# Effective electron mass and minimum direct gap for crystals that contain tantalum

This section collects effective electron mass and minimum direct gap for 8 crystals that contain tantalum. All values are my own vdW-DF-C09 results from SIESTA. I took the structures from an earlier relaxation at the PBEsol level.

```
crystal     structure  electron mass (mₑ)  minimum direct gap (eV)
TaAlGe2O6       Fm-3m               0.272                     2.00
TaNbSb2O10         Pm               0.439                     1.37
LuTaGe2O6       Fm-3m               0.271                     1.20
CsNaTa2O6        Amm2               0.458                     2.44
LuTa4AgO12        P-1               1.453                     2.48
YTaGe2O6        Fm-3m               0.281                     1.28
Li4TaAlO6        Amm2               1.401                     3.60
Ba2TaAlO6      P4/mmm               0.403                     1.24
```

At the top end of effective electron mass is LuTa4AgO12 with 1.453 mₑ. At the bottom end is LuTaGe2O6 with 0.271 mₑ. Where the minimum direct gap is larger, the effective electron mass tends to be larger too. The tendency does not hold for TaAlGe2O6 and Ba2TaAlO6. Although TaAlGe2O6 has the larger minimum direct gap, 2.00 eV compared with 1.24 eV, its effective electron mass of 0.272 mₑ is smaller than the 0.403 mₑ of Ba2TaAlO6. With minimum direct gap values of 2.44 eV and 2.48 eV, CsNaTa2O6 and LuTa4AgO12 are almost equal in this respect, yet their effective electron mass differs clearly: 0.458 mₑ against 1.453 mₑ. Taking only the 3 crystals that contain germanium, the mean effective electron mass is 0.275 mₑ, compared with 0.831 mₑ for all other entries.